**Results for crystals of space group C2 that contain sulfur: mean nearest-neighbour distance and density**

Scope: 11 crystals of space group C2 that contain sulfur. Quantities: mean nearest-neighbour distance and density. Method: PET-MAD-S 1.6, run in UPET. The column for mean atomic mass follows directly from each formula and involves no calculation of the crystal.

| crystal | mean nearest-neighbour distance (Å) | density (g/cm³) | mean atomic mass (u) |
|---|---|---|---|
| KInP2S7 | 2.2084 | 2.6 | 40.03 |
| Ge2SeS3 | 2.2543 | 3.5 | 53.40 |
| Nb4P4Se3S | 2.5078 | 6.2 | 63.71 |
| GaIn3Cd2S8 | 2.3983 | 4.2 | 63.96 |
| Ga2Ag2SeS3 | 2.3720 | 4.9 | 66.29 |
| In2Cu2SeS3 | 2.3643 | 5.0 | 66.49 |
| La2TaNbS8 | 2.4471 | 4.7 | 67.35 |
| In2Ag2SeS3 | 2.5092 | 5.1 | 77.57 |
| In2Au2SeS3 | 2.4083 | 6.6 | 99.84 |
| Ag6TeSI2 | 2.6721 | 6.8 | 106.07 |
| In2Ag2Te3S | 2.6300 | 5.7 | 107.53 |

Ag6TeSI2 has the largest mean nearest-neighbour distance in the table, 2.6721 Å, and KInP2S7 the smallest, 2.2084 Å. Crystals with a larger mean nearest-neighbour distance mostly have a higher mean atomic mass as well. The tendency does not hold for Nb4P4Se3S and In2Cu2SeS3. Although Nb4P4Se3S has the larger mean nearest-neighbour distance, 2.5078 Å against 2.3643 Å, its mean atomic mass of 63.71 u is lower than the 66.49 u of In2Cu2SeS3. The mean nearest-neighbour distance of GaIn3Cd2S8, 2.3983 Å, is close to that of In2Au2SeS3, 2.4083 Å. Their mean atomic masses differ clearly: 63.96 u against 99.84 u. The mean nearest-neighbour distance is not monotonic down the group in the series In2Cu2SeS3 2.3643 Å, In2Ag2SeS3 2.5092 Å, In2Au2SeS3 2.4083 Å.